## Computed transverse speed of sound, entropy at 298 K, basal-plane product of resistivity and mean free path and heat capacity at 300 K of crystals that contain ruthenium

The following table gives calculated transverse speed of sound, entropy at 298 K, basal-plane product of resistivity and mean free path and heat capacity at 300 K for 9 crystals that contain ruthenium. The calculations used PBEsol as implemented in VASP.

\begin{tabular}{lrrrrr}
\hline
crystal & structure & transverse speed of sound (km/s) & entropy at 298 K (J/(K·mol of atoms)) & basal-plane product of resistivity and mean free path (×10⁻¹⁶ Ω m²) & isobaric heat capacity at 300 K (J/(K·mol of atoms)) \\
\hline
RuSi & CsCl type & 3.7 & 23.3 & 16.8 & 22.4 \\
YRu2Si2 & I4/mmm & 3.4 & 26.5 & 15.7 & 22.4 \\
Al3CoNiRu & P4mm & 4.0 & 23.7 & 12.9 & 22.5 \\
Al3NiRhRu & P4mm & 3.9 & 24.6 & 13.8 & 22.6 \\
LaRu2Si2 & I4/mmm & 3.2 & 28.0 & 23.3 & 22.7 \\
TiRu & CsCl type & 3.6 & 26.1 & 14.4 & 23.1 \\
NiRu & P4/mmm & 3.4 & 30.0 & 4.3 & 24.6 \\
PtRu & P4/mmm & 3.1 & 34.6 & 4.0 & 25.1 \\
PdRu & P4/mmm & 3.2 & 33.9 & 4.5 & 25.3 \\
\hline
\end{tabular}

Of all entries, the largest basal-plane product of resistivity and mean free path belongs to LaRu2Si2 (23.3 ×10⁻¹⁶ Ω m²) and the smallest basal-plane product of resistivity and mean free path to PtRu (4.0 ×10⁻¹⁶ Ω m²). Where the basal-plane product of resistivity and mean free path is larger, the heat capacity at 300 K is usually lower. Take LaRu2Si2 and YRu2Si2. The basal-plane product of resistivity and mean free path of LaRu2Si2 is larger, 23.3 ×10⁻¹⁶ Ω m² against 15.7 ×10⁻¹⁶ Ω m², but its heat capacity at 300 K, 22.7 J/(K·mol of atoms), is higher than that of YRu2Si2, 22.4 J/(K·mol of atoms).